**A table of maximum atomic spin moments for crystals of space group P6_3/mmc that contain oxygen**

Using PBEsol in Quantum ESPRESSO, we calculated the maximum atomic spin moments of 16 crystals of space group P6_3/mmc that contain oxygen, and the results are listed below. The column for mean atomic mass is taken from the formula of each crystal, not from the calculations.

| crystal | max. spin moment of an atom (μB) | mean atomic mass (u) |
|---|---|---|
| Ba2Mn2Sb2O | 3.5 | 92.0 |
| NiAuO2 | 0.6 | 71.9 |
| BaCoO3 | 0.8 | 48.9 |
| MnAgO2 | 2.1 | 48.7 |
| BaFeO3 | 1.6 | 48.2 |
| BaMnO3 | 2.4 | 48.1 |
| InFeO3 | 2.3 | 43.7 |
| MnInO3 | 3.0 | 43.6 |
| BaSrMn2O6 | 2.4 | 43.1 |
| Ga2Cu4O7 | 0.5 | 38.9 |
| YFeO3 | 3.1 | 38.5 |
| SrMnO3 | 2.4 | 38.1 |
| NiO | 0.3 | 37.3 |
| VCuO2 | 0.2 | 36.6 |
| ScMnO3 | 3.0 | 29.6 |
| NaNiO2 | 0.7 | 28.4 |

For these crystals, maximum atomic spin moment and mean atomic mass do not follow each other in any clear way. A mean maximum atomic spin moment of 0.5 μB applies to the 3 crystals that contain nickel, against 2.1 μB for all other entries.